Below are 17 crystals that contain nitrogen. Their longitudinal speeds of sound come from calculations with PET-MAD-S 1.6 in UPET 0.3.1. We did not calculate the mean atomic mass. It comes directly from the formula of each crystal.

```
crystal     structure  longitudinal speed of sound (km/s)  mean atomic mass (u)
AlGaB2N4         P3m1                                10.2                 21.79
Mg3ZnSi4N8         P1                                 9.6                 22.67
YScAl4N6           Pm                                 7.9                 27.15
Sc2AlGaN4      I4/mmm                                 9.3                 30.33
YSc2AlGaN5         Cm                                 7.9                 34.56
Al2GaAsN2          Cm                                 7.4                 37.77
Y3ScGa2N6          Cm                                 6.2                 44.60
YGa2N3             Cm                                 6.2                 45.06
Ti4AlInN2       P-6m2                                 7.1                 45.16
Zr2MoN3         P-3m1                                 6.8                 53.40
ZrMoN2           R-3m                                 6.6                 53.80
Ca3ZrHf2N6       C2/m                                 7.2                 54.37
ZrHfTiN3       P2_1/m                                 6.8                 59.93
HfTiCN         P4/mmm                                 7.2                 63.09
TaNb2N3           R32                                 7.2                 68.13
HfNbN2             Cm                                 6.0                 74.85
Ta2WMoCN           Pm                                 5.3                111.28
```

- In the table, the longitudinal speed of sound ranges from 5.3 km/s for Ta2WMoCN to 10.2 km/s for AlGaB2N4. So AlGaB2N4 has the highest longitudinal speed of sound and Ta2WMoCN the lowest longitudinal speed of sound.
- There is a trend in the table. Crystals with a higher longitudinal speed of sound tend to have a lower mean atomic mass.
- An exception is HfTiCN. Its longitudinal speed of sound is higher than that of Y3ScGa2N6, at 7.2 km/s against 6.2 km/s. Its mean atomic mass is higher, though, at 63.09 u against 44.60 u.
- The 6 crystals that contain aluminium have a mean longitudinal speed of sound of 8.3 km/s. For the rest, the mean is 6.8 km/s.